This table collects our PBEsol results for the lattice parameter a, density of states near the Fermi level, density and lattice parameter b of 12 crystals of space group Pm that contain iridium. We run all calculations in GPAW.

| crystal | a (Å) | DOS within 0.2 eV of the Fermi level (states/eV per atom) | density (g/cm³) | b (Å) |
|---|---|---|---|---|
| ZrV2IrSi4 | 4.8358 | 0.580 | 7.24 | 3.781 |
| ZrTa2IrSi4 | 5.0802 | 0.490 | 10.30 | 3.827 |
| Ni3IrSi3Ge | 5.2256 | 0.278 | 8.48 | 3.390 |
| Ni2Ir2Si3Ge | 5.2286 | 0.272 | 10.10 | 3.463 |
| Al4Pt3Ir | 5.3495 | 0.327 | 12.29 | 4.136 |
| CoPtIr2Si4 | 5.3984 | 0.262 | 11.37 | 3.350 |
| Ni2PtIrSi2Ge2 | 5.4122 | 0.261 | 10.57 | 3.452 |
| Ni2Ir2SiGe3 | 5.4175 | 0.320 | 11.11 | 3.465 |
| PdPt2IrSi4 | 5.4852 | 0.240 | 11.36 | 3.558 |
| PdIr3Si3Ge | 5.5031 | 0.230 | 11.97 | 3.419 |
| Ir4Si3Ge | 5.5489 | 0.448 | 13.36 | 3.303 |
| Pt3IrGe4 | 5.6171 | 0.284 | 13.94 | 3.704 |

ZrV2IrSi4 gives the smallest lattice parameter a we find in this table, 4.8358 Å, while Pt3IrGe4 gives the largest lattice parameter a, 5.6171 Å. In most cases, a larger lattice parameter a goes with a higher density. Ni2Ir2SiGe3 and Al4Pt3Ir go against this tendency. The lattice parameter a of Ni2Ir2SiGe3 is larger (5.4175 Å against 5.3495 Å), yet its density is lower (11.11 g/cm³ against 12.29 g/cm³). Averaged over the 7 crystals that contain germanium, the lattice parameter a is 5.4219 Å, against 5.2298 Å for the remaining crystals.

The results say nothing about whether all of these crystals can be made. Some of them exist only on paper.